Comparison of point defects in crystals that contain tellurium by maximum shift of a host atom, defect formation energy and gap between filled and empty levels

For 11 point defects in crystals that contain tellurium, the maximum shift of a host atom, defect formation energy and gap between filled and empty levels given below were calculated with r2SCAN+rVV10 in VASP.

| crystal | crystal structure | defect | max. shift of a host atom (Å) | defect formation energy (eV) | gap between filled and empty levels (eV) |
|---|---|---|---|---|---|
| W2TeSe3 | P3m1 | Se-on-Te antisite (site 1 of 2), cell of 36 atoms | 0.1 | -1.0 | 0.68 |
| WMo3Te6Se2 | P3m1 | Se-on-Te antisite (site 5 of 6), cell of 36 atoms | 0.1 | -0.8 | 0.40 |
| Mo4TeSe5S2 | P3m1 | S-on-Se antisite (site 2 of 5), cell of 36 atoms | 0.0 | -0.5 | 0.10 |
| GeSb2Te4 | R3m | Te vacancy (next to 3 Sb), cell of 27 atoms | 0.2 | 1.6 | 0.14 |
| SnSb2Te4 | R-3m | Te vacancy (3-fold site), cell of 27 atoms | 0.1 | 1.8 | 0.08 |
| Ge2Bi2Te5 | P-3m1 | Ge interstitial, cell of 37 atoms | 0.3 | 2.1 | 0.00 |
| GeBiSbTe4 | R3m | Bi vacancy, cell of 27 atoms | 0.3 | 2.1 | 0.00 |
| MoTe2 | P6_3/mmc | Te vacancy, cell of 23 atoms | 0.1 | 3.0 | 0.19 |
| MoTeSe | Cm | Mo vacancy (next to 1 Se and 5 Te), cell of 23 atoms | 0.4 | 3.3 | 0.00 |
| W4TeSe7 | P3m1 | W vacancy (site 1 of 4), cell of 35 atoms | 0.2 | 3.5 | 0.00 |
| WTe2 | P6_3/mmc | W interstitial, cell of 25 atoms | 1.5 | 3.6 | 0.00 |

Averaged over the 4 crystals that contain tungsten, the gap between filled and empty levels is 0.27 eV, against 0.07 eV for the rest. Crystals with a higher defect formation energy tend to have a smaller gap between filled and empty levels. One departure from this trend concerns the Te vacancy in MoTe2 and the Te vacancy in SnSb2Te4. Although the defect formation energy of the Te vacancy in MoTe2 is higher (3.0 eV versus 1.8 eV), its gap between filled and empty levels is larger (0.19 eV versus 0.08 eV). The defects are neutral, and their energies refer to atoms exchanged with the pure elements.